## Calculated minimum direct gap, electron affinity and ionisation energy for sheets that contain molybdenum

For 8 sheets that contain molybdenum, the minimum direct gap, electron affinity and ionisation energy were calculated with HSE06@PBE using GPAW 26.7.0, and the table gives the results. Structures come from a prior relaxation with rev-vdW-DF2.

| crystal | form | minimum direct gap (eV) | electron affinity (eV) | ionisation energy (eV) |
|---|---|---|---|---|
| MoTe2 | turned 180°, Te over Te | 1.638 | 3.46 | 4.966 |
| MoO3 | 2 layers | 4.175 | 6.30 | 9.559 |
| MoSnO5 | 2 layers | 4.617 | 5.38 | 9.507 |
| WMoSe4 | 2 layers | 1.798 | 3.50 | 5.274 |
| MoS2 | single layer | 2.411 | 3.71 | 6.124 |
| MoBr2O2 | single layer | 2.440 | 5.29 | 7.616 |
| WMoTe2Se2 | single layer | 1.811 | 3.21 | 5.015 |
| MoSe2 | 3 layers | 2.052 | 3.68 | 5.212 |

Crystals with a higher ionisation energy mostly have a larger minimum direct gap as well. The tendency fails for MoO3 and MoSnO5. Although MoO3 has the higher ionisation energy, 9.559 eV against 9.507 eV, its minimum direct gap of 4.175 eV is smaller than the 4.617 eV of MoSnO5.